Calculated transverse speed of sound, heat capacity at 300 K and Grüneisen parameter of crystals of three elements

The transverse speed of sound, heat capacity at 300 K and Grüneisen parameter given here for 14 crystals of three elements were calculated, with PBEsol as the method and VASP as the code.

| crystal | structure | transverse speed of sound (km/s) | isobaric heat capacity at 300 K (J/(K·mol of atoms)) | Grüneisen parameter at 300 K |
|---|---|---|---|---|
| Y4AsP3 | Pm-3m | 3.5 | 23 | 1.4 |
| CaCdO2 | P4/mmm | 3.4 | 22 | 1.8 |
| NiBiSe | P2_13 | 2.2 | 25 | 1.7 |
| NbAlO4 | P2/c | 4.3 | 18 | 0.9 |
| Zr3TiN4 | Pm-3m | 4.9 | 20 | 1.8 |
| MgSc3B8 | P6/mmm | 7.2 | 16 | 1.2 |
| Ba4SeS3 | Pm-3m | 2.3 | 25 | 1.5 |
| Ga3NiRu2 | P-3m1 | 3.0 | 24 | 2.2 |
| NbAlNi2 | Heusler | 2.7 | 24 | 2.2 |
| Ca3PbTe4 | Pm-3m | 2.1 | 25 | 1.7 |
| Sr4Se3S | Pm-3m | 2.6 | 25 | 1.5 |
| Ba2AsCl | R-3m | 1.9 | 25 | 1.6 |
| Zn3HgTe4 | P-43m | 1.8 | 24 | 0.8 |
| HfGeS | P4/nmm | 3.1 | 23 | 1.7 |

In most cases, the crystal with the higher heat capacity at 300 K has the lower transverse speed of sound. Compare Ba4SeS3 and Zn3HgTe4: Ba4SeS3 has a higher heat capacity at 300 K, 25 J/(K·mol of atoms) against 24 J/(K·mol of atoms), and still its transverse speed of sound of 2.3 km/s is higher than the 1.8 km/s of Zn3HgTe4. The transverse speed of sound ranges from 1.8 km/s for Zn3HgTe4 to 7.2 km/s for MgSc3B8.